## Computed values for point defects in crystals that contain scandium: maximum atomic spin moment and maximum gap near the Fermi level

Listed here are 12 point defects in crystals that contain scandium with their maximum atomic spin moment and maximum gap near the Fermi level, all calculated with PBEsol using Quantum ESPRESSO.

```
crystal    crystal structure                                      defect  max. spin moment of an atom (μB)  max. gap near the Fermi level (eV)
ScVO4               I4_1/amd                  Ti-doped, cell of 48 atoms                               0.1                                2.63
Sc3AlN4                 R-3m  Sc vacancy (site 1 of 2), cell of 31 atoms                               0.1                                0.57
ScAlO3                   R3c                  Sn-doped, cell of 40 atoms                               0.1                                3.35
Sc3PO7                   R3m                                     7.14% F                               0.1                                4.14
ScAlBi2O6                R-3                  Sn-doped, cell of 40 atoms                               0.2                                0.99
Sc2AlGaN4                I-4  Sc vacancy (site 2 of 2), cell of 31 atoms                               0.2                                1.55
ScAl7N8                   Cm                                    14.3% Hg                               0.2                                1.95
ScAlP2                  P3m1                                    5.56% Si                               0.2                                0.82
Y2ScAlN4               P-42m                 Y vacancy, cell of 31 atoms                               0.4                                0.85
ScInSi2O7                 C2                   N-doped, cell of 33 atoms                               0.5                                2.09
Sc2SiGeO7                 Cm                                     14.3% N                               0.5                                2.65
ScTaPb2O6               Amm2                  Cu-doped, cell of 40 atoms                               0.6                                1.74
```

No clear pattern links the maximum gap near the Fermi level to the maximum atomic spin moment in these data.